Point defects in crystals that contain silicon: outward shift of the neighbours and gap between filled and empty levels

The table below lists the outward shift of the neighbours and gap between filled and empty levels of 12 point defects in crystals that contain silicon. All values were calculated with PBEsol in the unnamed code.

```json
[
  {"crystal": "SiBiTe3", "crystal structure": "–", "defect": "Si-on-Bi antisite, sheet, cell of 30 atoms", "mean outward shift of neighbours (Å)": -0.283, "gap between filled and empty levels (eV)": 0.00},
  {"crystal": "Co3IrSi4", "crystal structure": "R3", "defect": "Si-on-Co antisite, cell of 32 atoms", "mean outward shift of neighbours (Å)": 0.025, "gap between filled and empty levels (eV)": 0.00},
  {"crystal": "SiGe", "crystal structure": "R3m", "defect": "Ge-on-Si antisite (next to 1 Ge and 3 Si), +0.5% biaxial strain in the (0001) plane, cell of 32 atoms", "mean outward shift of neighbours (Å)": 0.037, "gap between filled and empty levels (eV)": 0.33},
  {"crystal": "TiSiN2O", "crystal structure": "Cc", "defect": "Si-on-Ti antisite, cell of 40 atoms", "mean outward shift of neighbours (Å)": -0.149, "gap between filled and empty levels (eV)": 2.47},
  {"crystal": "SiGeSn2O8", "crystal structure": "P2", "defect": "Sn-on-Ge antisite, cell of 48 atoms", "mean outward shift of neighbours (Å)": 0.117, "gap between filled and empty levels (eV)": 2.14},
  {"crystal": "Si2Ge3Sn", "crystal structure": "I-4m2", "defect": "Sn-on-Si antisite, +1% biaxial strain in the (001) plane, cell of 54 atoms", "mean outward shift of neighbours (Å)": 0.163, "gap between filled and empty levels (eV)": 0.09},
  {"crystal": "Ge2SiN4", "crystal structure": "Pm", "defect": "N vacancy (site 2 of 8), cell of 41 atoms", "mean outward shift of neighbours (Å)": -0.119, "gap between filled and empty levels (eV)": 0.41},
  {"crystal": "Si3Ge3N8", "crystal structure": "C2", "defect": "Ge vacancy (site 1 of 2), cell of 27 atoms", "mean outward shift of neighbours (Å)": -0.001, "gap between filled and empty levels (eV)": 0.00},
  {"crystal": "Si3N4", "crystal structure": "P6_3/m", "defect": "N vacancy (site 1 of 2), cell of 41 atoms", "mean outward shift of neighbours (Å)": -0.091, "gap between filled and empty levels (eV)": 0.00},
  {"crystal": "SiC", "crystal structure": "P6_3mc", "defect": "Si vacancy (site 2 of 2), cell of 31 atoms", "mean outward shift of neighbours (Å)": 0.263, "gap between filled and empty levels (eV)": 0.39},
  {"crystal": "YSiTe3", "crystal structure": "–", "defect": "Si vacancy, sheet, cell of 39 atoms", "mean outward shift of neighbours (Å)": -0.537, "gap between filled and empty levels (eV)": 0.00},
  {"crystal": "Zn4SiSnO8", "crystal structure": "I-4", "defect": "O vacancy (next to 1 Si), cell of 27 atoms", "mean outward shift of neighbours (Å)": -0.001, "gap between filled and empty levels (eV)": 1.84}
]
```

The outward shift of the neighbours does not follow the gap between filled and empty levels in any clear way for these crystals. Of all the crystals in the table, the Si vacancy in SiC has the largest outward shift of the neighbours, 0.263 Å, and the Si vacancy in YSiTe3 has the smallest, −0.537 Å.